Computed mean nearest-neighbour distance and band gap for sheets that contain indium

In this table, 8 sheets that contain indium appear with their mean nearest-neighbour distance and band gap. None of the numbers were measured. All were calculated with PBEsol in GPAW 26.7.0.

\begin{tabular}{lrr}
\hline
crystal & mean nearest-neighbour distance (Å) & band gap (eV) \\
\hline
Al3GaIn2Te3Se3 & 2.5237 & 2.0 \\
Al4In2Te3Se3 & 2.5444 & 1.6 \\
In6Te5S & 2.7153 & 1.6 \\
In6Te3Se2S & 2.6680 & 1.5 \\
In4Te2SeS & 2.6840 & 1.0 \\
Sc2In2Te5Se & 2.8052 & 0.2 \\
AlInTe2Se & 2.7685 & 0.0 \\
In2TeSeS & 2.6968 & 0.0 \\
\hline
\end{tabular}

Crystals with a larger mean nearest-neighbour distance mostly have a smaller band gap, though not every pair follows this. For In6Te5S and In4Te2SeS the tendency is reversed: mean nearest-neighbour distance 2.7153 Å against 2.6840 Å, band gap 1.6 eV against 1.0 eV, so In6Te5S has the larger mean nearest-neighbour distance but the larger band gap.